Using VASP with PBE, I calculated the maximum shift of a host atom and outward shift of the neighbours of 8 point defects in crystals that contain nickel, and these are the values.

```
crystal	crystal structure	defect	max. shift of a host atom (Å)	mean outward shift of neighbours (Å)
TiNiO3	R-3	Ni vacancy, cell of 39 atoms	0.17	0.12
TiNiSn	half-Heusler	Sn-on-Ti antisite, cell of 24 atoms	0.06	0.03
KNiF3	cubic perovskite	Ni vacancy, cell of 39 atoms	0.20	0.20
Be4NiSi	F-43m	Be-on-Si antisite, cell of 24 atoms	0.02	-0.01
CdNiO2	R-3m	Ni vacancy, cell of 31 atoms	0.18	0.15
NiTe2	CdI2 type	Ni-on-Te antisite, cell of 27 atoms	0.26	0.26
NiO	R-3m	Ni vacancy, cell of 27 atoms	0.19	0.19
Ni2Pd	CdI2 type	Ni-on-Pd antisite, cell of 27 atoms	0.03	-0.03
```

Most crystals with a larger outward shift of the neighbours also have a larger maximum shift of a host atom. This does not hold for the Be-on-Si antisite in Be4NiSi and the Ni-on-Pd antisite in Ni2Pd. With -0.01 Å against -0.03 Å, the Be-on-Si antisite in Be4NiSi has the larger outward shift of the neighbours, yet its maximum shift of a host atom is smaller: 0.02 Å against 0.03 Å. The outward shift of the neighbours ranges from -0.03 Å for the Ni-on-Pd antisite in Ni2Pd to 0.26 Å for the Ni-on-Te antisite in NiTe2.